Electron affinity, band gap and ionisation energy of films with (11-20) faces

For 10 films with (11-20) faces, the table reports the electron affinity, band gap and ionisation energy, computed at the PBE+D3(BJ) level in SIESTA 5.4.2. All calculations start from structures previously relaxed with PBEsol.

```
crystal,crystal structure,film,electron affinity (eV),band gap (eV),ionisation energy (eV)
Al2GaIn2As5(11-20),R3m,8.3 Å,3.9,1.193,5.06
Na3I2Br(11-20),P-6m2,8.6 Å,2.1,3.902,5.95
HgCdTe2(11-20),P3m1,9.2 Å,3.6,1.523,5.14
MgZnSeS(11-20),R3m,10.0 Å,3.3,2.587,5.89
Cd2AsBr(11-20),P3m1,8.9 Å,4.1,0.973,5.12
LiAlO2(11-20),R-3m,14.0 Å,2.1,3.697,5.82
Mg3ZnSe4(11-20),R-3m,9.6 Å,3.9,0.762,4.67
Ga2InP3(11-20),P3m1,3.9 Å,3.5,1.881,5.37
MgZnO2(11-20),R3m,8.1 Å,3.1,2.079,5.21
Be2CdHgS4(11-20),P3m1,9.3 Å,3.6,1.800,5.41
```

Of the crystals listed, Na3I2Br(11-20) has the highest ionisation energy (5.95 eV) and Mg3ZnSe4(11-20) the lowest (4.67 eV). The ionisation energy and the band gap broadly increase together: where the ionisation energy is higher, the band gap is usually larger. One case that departs from this is Be2CdHgS4(11-20), whose ionisation energy of 5.41 eV exceeds the 5.21 eV of MgZnO2(11-20), while its band gap of 1.800 eV is smaller than the 2.079 eV of MgZnO2(11-20).